Listed here are 8 sheets that contain lead together with their minimum direct gap, electron affinity and ionisation energy, which were obtained from LDA calculations in GPAW 26.7.0. Structural relaxation had been carried out separately with rev-vdW-DF2, prior to the calculations reported here.

| crystal | form | minimum direct gap (eV) | electron affinity (eV) | ionisation energy (eV) |
|---|---|---|---|---|
| Sn2PbO3 | single layer | 2.6 | 2.61 | 5.18 |
| PbCl2 | parallel, Cl over Pb | 3.1 | 4.36 | 7.18 |
| BaSn2PbF8 | 2 layers | 3.9 | 2.31 | 6.17 |
| PbSe | single layer | 1.1 | 3.60 | 4.72 |
| PbBr2 | parallel, Br over Br | 2.7 | 4.33 | 6.85 |
| CdPbBr4 | 2 layers | 3.0 | 4.12 | 6.84 |
| PbBi2Te4 | parallel, Te over a deeper Te | 0.5 | 4.74 | 5.26 |
| PbHClO | 2 layers | 2.7 | 3.24 | 5.96 |

Moving to entries with a higher ionisation energy, one usually finds that the minimum direct gap is larger as well. This does not hold for PbBr2 compared with BaSn2PbF8. With a higher ionisation energy, 6.85 eV versus 6.17 eV, PbBr2 nonetheless has a smaller minimum direct gap, 2.7 eV versus 3.9 eV.